This table covers 10 crystals that contain oxygen. For each it gives density, band gap and volume per atom, as calculated with RPBE using GPAW.

```
crystal	density (g/cm³)	band gap (eV)	volume per atom (Å³)
TiO2 (P3_121)	2.15	3.302	20.61
SiO2 (P3_221)	2.38	5.638	14.00
TiO2 (I4_1/amd)	3.68	2.137	12.01
Al2O3 (R-3c)	3.75	5.589	9.03
GeO2 (P3_221)	3.82	3.047	15.16
ZrAlAg2BO6 (R3m)	4.66	0.999	14.27
TiSnO4 (I-4m2)	4.80	2.328	13.29
TiGeO4 (Cmmm)	4.86	1.206	10.50
BaSrTi2O6 (Fm-3m)	5.31	1.775	13.03
Ta2O5 (I4/mmm)	5.35	1.688	19.58
```

A higher density goes with a smaller band gap in most cases here. One exception is BaSrTi2O6 against ZrAlAg2BO6. BaSrTi2O6 has the higher density (5.31 g/cm³ against 4.66 g/cm³), but its band gap is larger: 1.775 eV against 0.999 eV. GeO2 and TiO2 (I4_1/amd) break the tendency too. GeO2 has the higher density, 3.82 g/cm³ against 3.68 g/cm³. Yet its band gap is larger: 3.047 eV against 2.137 eV. The density of Al2O3 (3.75 g/cm³) is close to that of GeO2 (3.82 g/cm³). The band gap, though, is 5.589 eV for Al2O3 and 3.047 eV for GeO2.